**The density and mean nearest-neighbour distance of crystals of two elements, calculated**

The table gives density and mean nearest-neighbour distance for 10 crystals of two elements, calculated with PBE in VASP. Mean atomic mass is taken from the formula rather than calculated.

| crystal | structure | density (g/cm³) | mean atomic mass (u) | mean nearest-neighbour distance (Å) |
|---|---|---|---|---|
| Si3Ge | Pmma | 3.076 | 39.22 | 2.3857 |
| Al5In2 | R-3m | 4.362 | 52.08 | 2.8908 |
| PrCd3 | R-3m | 7.944 | 119.53 | 3.1806 |
| IrRu | P4/nmm | 17.210 | 146.64 | 2.7012 |
| Fe5Pt | Cmmm | 10.410 | 79.05 | 2.4777 |
| TiTa3 | Fm-3m | 13.652 | 147.68 | 2.8576 |
| MgAl | P4/mmm | 2.212 | 25.64 | 3.0076 |
| K4P3 | Cmcm | 1.909 | 35.62 | 2.8511 |
| Mg3Sn | Cmmm | 3.426 | 47.91 | 3.1658 |
| Re5As4 | I4/m | 13.335 | 136.75 | 2.5193 |

The lowest density is that of K4P3, 1.909 g/cm³. The highest is that of IrRu, 17.210 g/cm³. The mean atomic mass and the density broadly rise together in this table.

PrCd3 and Fe5Pt are an exception. The mean atomic mass of PrCd3, 119.53 u, exceeds that of Fe5Pt, 79.05 u, yet the density of PrCd3 is lower: 7.944 g/cm³ against 10.410 g/cm³. More room per atom makes PrCd3 less dense than Fe5Pt: 24.988 Å³, compared with 12.610 Å³. That outweighs the greater mean atomic mass of PrCd3, since density is mean atomic mass divided by volume per atom.